Calculated values of the volume per atom and band gap for 6 crystals of space group Cmc2_1 are collected in the table. The calculations used vdW-DF-cx in SIESTA 5.4.2.

```
crystal,volume per atom (Å³),band gap (eV)
GeSnSe2,25.8,0.2
GeSnS2,22.7,0.6
MoP2,14.7,0.0
Na2NiO2,12.0,0.7
ZnGeO2,11.7,1.2
ScHO2,10.3,4.5
```

On the whole, the band gap is smaller where the volume per atom is larger. Compare GeSnSe2 with MoP2. The volume per atom of GeSnSe2 is larger (25.8 Å³ against 14.7 Å³), while its band gap is larger (0.2 eV against 0.0 eV). For the band gap, the extremes are ScHO2 at 4.5 eV and MoP2 at 0.0 eV.